Calculated maximum shift of a host atom and defect formation energy for nitrogen interstitials in crystals that contain nitrogen

For 13 nitrogen interstitials in crystals that contain nitrogen, we calculated the maximum shift of a host atom and defect formation energy with PBEsol, using the unnamed plane-wave code, and collect the results here.

```
crystal    crystal structure                                                                   defect  max. shift of a host atom (Å)  defect formation energy (eV)
Hf4BN3                 Pm-3m                                         N interstitial, cell of 33 atoms                            0.2                           1.8
ScInN2                    Cm                                         N interstitial, cell of 37 atoms                            0.5                           2.5
Si3N4                  I-43d                                         N interstitial, cell of 29 atoms                            0.5                           4.7
CrMoCN                 P-6m2                                         N interstitial, cell of 33 atoms                            0.5                           3.7
SiGe5N8                  I-4                                         N interstitial, cell of 29 atoms                            0.6                           3.8
Zr2CN                   Pmmm  N interstitial, +3% biaxial strain in the (100) plane, cell of 33 atoms                            0.6                           1.8
BN                  wurtzite                                         N interstitial, cell of 37 atoms                            0.6                           8.7
ZrTi2N3                P-3m1                                         N interstitial, cell of 25 atoms                            0.6                           4.3
TaNb2N3                P-6m2                                         N interstitial, cell of 25 atoms                            0.7                           4.8
TaWN2                  P-6m2                                         N interstitial, cell of 37 atoms                            0.7                           3.4
ScAl2GaN4                 Pm                                         N interstitial, cell of 33 atoms                            0.7                           2.9
Li2PNO2               Cmc2_1                                         N interstitial, cell of 49 atoms                            0.8                           4.1
WMo7N8                  Pmm2                                         N interstitial, cell of 33 atoms                            0.8                           3.1
```

For these crystals, knowing the defect formation energy says little about the maximum shift of a host atom.

Each defect is neutral, with its energy given for atoms exchanged with the pure elements.